# Values of density, formation energy and density of states near the Fermi level calculated for crystals of three elements

For 17 crystals of three elements, the density, formation energy and density of states near the Fermi level given below were calculated with BEEF-vdW in VASP 6.6.1.

| crystal | structure | density (g/cm³) | formation energy (eV/atom) | DOS within 0.2 eV of the Fermi level (states/eV per atom) |
|---|---|---|---|---|
| Hf2TiC3 | I4/mmm | 10.289 | −0.917 | 0.14 |
| Hf4C3N | Pm-3m | 12.857 | −1.232 | 0.18 |
| NiPtGe | P4/nmm | 12.751 | −0.363 | 0.19 |
| Hf2TaC3 | I4/mmm | 13.188 | −0.908 | 0.21 |
| MoSiC2 | P6_3mc | 5.233 | 0.257 | 0.36 |
| Ga4CoIr3 | Im-3m | 13.581 | −0.329 | 0.38 |
| Al4NiCu | C2/m | 4.510 | −0.213 | 0.41 |
| TaAlCu | Imma | 10.223 | −0.256 | 0.55 |
| Y3GaO | Pm-3m | 5.581 | −1.431 | 0.60 |
| Ga4NiIr3 | Im-3m | 13.461 | −0.343 | 0.61 |
| SrNi2O3 | Cmmm | 5.170 | −1.468 | 0.68 |
| PtWMo2 | Amm2 | 15.011 | −0.038 | 0.86 |
| La2AlSi | Amm2 | 5.051 | −0.586 | 0.96 |
| HfMoSi | P-62m | 10.096 | −0.629 | 1.08 |
| Lu2Y2O | P4/mmm | 7.638 | −1.099 | 1.17 |
| Ti3Co2Cu | P4/mmm | 6.585 | −0.254 | 1.27 |
| PtIrMo6 | Pm-3 | 12.701 | −0.074 | 1.30 |

No crystal in the table exceeds PtWMo2 in density, at 15.011 g/cm³, and none falls below Al4NiCu, at 4.510 g/cm³. The density and the density of states near the Fermi level show no clear relation in this table. Averaged over the 3 crystals that contain platinum, the density is 13.488 g/cm³, against 8.819 g/cm³ for the rest.